# Formation energy and mean nearest-neighbour distance across crystals of space group P4/mbm

The following table covers 11 crystals of space group P4/mbm and gives their formation energy and mean nearest-neighbour distance as calculated with PET-OMat-S in UPET.

| crystal | formation energy (eV/atom) | mean nearest-neighbour distance (Å) |
|---|---|---|
| Th3Ge2 | -0.6903 | 2.978 |
| Al3Ge2 | 0.1699 | 2.744 |
| V2Al5 | -0.2152 | 2.684 |
| AlPt3 | -0.7038 | 2.645 |
| Li3Ge2 | -0.2745 | 2.640 |
| Mg2CoIr5B2 | -0.3734 | 2.302 |
| Ta3B2 | -0.6661 | 2.246 |
| Nb3B2 | -0.6251 | 2.238 |
| V3B2 | -0.7127 | 2.093 |
| YB4 | -0.5864 | 1.901 |
| LaB2C2 | -0.4890 | 1.797 |

Al3Ge2 has the highest formation energy in the table, at 0.1699 eV/atom, and V3B2 the lowest, at -0.7127 eV/atom. These results do not tie the formation energy to the mean nearest-neighbour distance in any consistent way.